**Crystals that contain molybdenum: elastic constant C12 and maximum zone-centre phonon frequency without LO shift**

Listed below are 12 crystals that contain molybdenum, each with its elastic constant C12 and maximum zone-centre phonon frequency without LO shift, all calculated with PBE as implemented in VASP.

| crystal | structure | C12 (GPa) | max. phonon at Γ, no LO shift (cm⁻¹) |
|---|---|---|---|
| Zr3MoN4 | P-6m2 | 231.1 | 591.67 |
| NbNiMo2 | Heusler | 199.7 | 225.28 |
| WMoN2 | P3m1 | 189.8 | 705.97 |
| TaWMoN3 | R3 | 184.3 | 539.14 |
| NbMoN2 | P6_3/mmc | 177.8 | 599.62 |
| TiMoN2 | P6_3/mmc | 176.4 | 594.92 |
| V2Mo | cubic Laves | 159.3 | 440.22 |
| TiTaMo2 | P4/mmm | 157.7 | 271.78 |
| MoP | WC type | 119.4 | 398.46 |
| TiMoCS | P-6m2 | 96.7 | 648.67 |
| FeNiPtMo | P4mm | 89.3 | 244.28 |
| Li6MoO6 | R-3 | 66.9 | 741.50 |

The elastic constant C12 is highest for Zr3MoN4, at 231.1 GPa, and lowest for Li6MoO6, at 66.9 GPa. The maximum zone-centre phonon frequency without LO shift and the elastic constant C12 show no discernible correlation here. The 5 crystals that contain nitrogen have a mean elastic constant C12 of 191.9 GPa, compared with 127.0 GPa for the remainder. Whether all of these crystals can actually be made is not something calculations of this kind reveal, and several exist only on paper.